# Calculated band gap, effective hole mass and density of crystals of space group Fddd

The table collects the calculated band gap, effective hole mass and density of 10 crystals of space group Fddd, obtained with r2SCAN as implemented in VASP 6.6.1.

<table>
<tr><th>crystal</th><th>band gap (eV)</th><th>hole mass (mₑ)</th><th>density (g/cm³)</th></tr>
<tr><td>Ag2SO4</td><td>1.651</td><td>1.331</td><td>5.42</td></tr>
<tr><td>K2LiVS4</td><td>1.824</td><td>1.988</td><td>2.12</td></tr>
<tr><td>Rb2LiVS4</td><td>1.855</td><td>1.999</td><td>2.63</td></tr>
<tr><td>Cs2LiVS4</td><td>1.887</td><td>2.269</td><td>3.00</td></tr>
<tr><td>K2AgSbS4</td><td>1.944</td><td>1.583</td><td>3.12</td></tr>
<tr><td>K2NbAgS4</td><td>2.439</td><td>1.447</td><td>3.03</td></tr>
<tr><td>K2TaAgS4</td><td>2.775</td><td>1.399</td><td>3.66</td></tr>
<tr><td>Rb2TaAgS4</td><td>2.851</td><td>1.542</td><td>4.04</td></tr>
<tr><td>Cs2TaAgS4</td><td>2.888</td><td>1.717</td><td>4.26</td></tr>
<tr><td>SiO2</td><td>6.397</td><td>2.392</td><td>2.44</td></tr>
</table>

Across the table, a higher density mostly coincides with a smaller effective hole mass. Counter to the trend, Cs2TaAgS4 shows an effective hole mass of 1.717 mₑ, which is larger than the 1.447 mₑ found for K2NbAgS4, even though Cs2TaAgS4 has the higher density (4.26 g/cm³ against 3.03 g/cm³). In the comparison of Cs2LiVS4 with K2LiVS4, a similar deviation is observed. The higher density is found for Cs2LiVS4, with 3.00 g/cm³ against 2.12 g/cm³, while the effective hole mass of Cs2LiVS4, 2.269 mₑ, is larger than the 1.988 mₑ calculated for K2LiVS4. A similar density does not imply a similar effective hole mass, as shown by Cs2LiVS4 (3.00 g/cm³, 2.269 mₑ) and K2NbAgS4 (3.03 g/cm³, 1.447 mₑ).